The table lists the minimum direct gap, ionisation energy and electron affinity of 7 single layers that contain selenium. All values were calculated with optB86b-vdW in VASP. The relaxation of the structures was done beforehand, with PBE+D3(BJ).

| crystal | minimum direct gap (eV) | ionisation energy (eV) | electron affinity (eV) |
|---|---|---|---|
| GaSe | 2.094 | 6.008 | 4.03 |
| WSeS | 1.792 | 5.499 | 3.71 |
| MoSeS | 1.680 | 5.715 | 4.05 |
| MoSe2 | 1.561 | 5.477 | 3.92 |
| HfSe2 | 1.208 | 6.483 | 5.62 |
| Zr2Se3S | 0.486 | 5.793 | 5.38 |
| GeSnSe4 | 0.356 | 5.858 | 5.66 |

There is a trend in the table. Crystals with a larger minimum direct gap tend to have a smaller electron affinity. An exception is GaSe. Its minimum direct gap is larger than that of WSeS, at 2.094 eV against 1.792 eV. Its electron affinity is larger, though, at 4.03 eV against 3.71 eV. Of all the crystals, GaSe has the largest minimum direct gap (2.094 eV). GeSnSe4 has the smallest minimum direct gap (0.356 eV).